This table brings together 18 crystals of space group P4/mmm and their net spin moment per atom and formation energy. The numbers come from AM05 calculations run in VASP.

| crystal | net moment per atom (μB) | formation energy (eV/atom) |
|---|---|---|
| FePt3 | 0.00 | -0.197 |
| K2FeCuH6 | 0.17 | 0.070 |
| K2FeAgH6 | 0.18 | 0.058 |
| K2FeAuH6 | 0.18 | 0.011 |
| K2LiFeH6 | 0.19 | 0.035 |
| Al5CoW2 | 0.20 | -0.084 |
| Co2SiGe | 0.21 | -0.380 |
| CoNiC2 | 0.22 | 1.215 |
| FeNi5PdRe | 0.56 | 0.032 |
| Co2Ni5Pt | 0.90 | -0.012 |
| FeCoNi5Pd | 1.03 | 0.002 |
| Mn2Pd5Pt | 1.06 | -0.204 |
| MnFeNi5Pd | 1.20 | -0.065 |
| MnFe2NiPt2 | 1.75 | -0.114 |
| MnFe2PdPt2 | 1.75 | -0.146 |
| Mn2ZnNi | 1.78 | 0.090 |
| MnFe2CoPt2 | 1.96 | -0.128 |
| Fe3Co2Ni | 2.03 | 0.022 |

Knowing the net spin moment per atom of a crystal here tells you little about its formation energy. Looking down the net spin moment per atom column, the largest value belongs to Fe3Co2Ni (2.03 μB) and the smallest to FePt3 (0.00 μB). The 6 crystals that contain manganese have a mean net spin moment per atom of 1.58 μB. The others average 0.49 μB.